## Crystals of space group P2/m that contain nitrogen: lattice parameter b and density

We start from a table of 7 crystals of space group P2/m that contain nitrogen. For each one it gives the lattice parameter b and density, as calculated with PET-MAD-S 1.6+D3(BJ) in UPET 0.3.1.

```
crystal	b (Å)	density (g/cm³)
YAl5N6	2.9600	4.613
YSc2Al3N6	3.0754	4.412
Sc4Al2GaInN8	3.0825	5.277
YSc2AlN4	3.1712	4.759
YSc2GaN4	3.1935	5.407
YSc5N6	3.2058	4.710
YSc2InN4	3.2757	5.873
```

Crystals with a higher density mostly have a larger lattice parameter b as well. Check Sc4Al2GaInN8 and YSc5N6 for yourself. Sc4Al2GaInN8 has the higher density (5.277 g/cm³, against 4.710 g/cm³ for YSc5N6), yet its lattice parameter b (3.0825 Å) is smaller than that of YSc5N6 (3.2058 Å). The highest density in the table is that of YSc2InN4, at 5.873 g/cm³. At the other end stands YSc2Al3N6, with 4.412 g/cm³. Of the crystals in the table, 4 contain aluminium. Their mean density is 4.765 g/cm³, compared with 5.330 g/cm³ for all the others.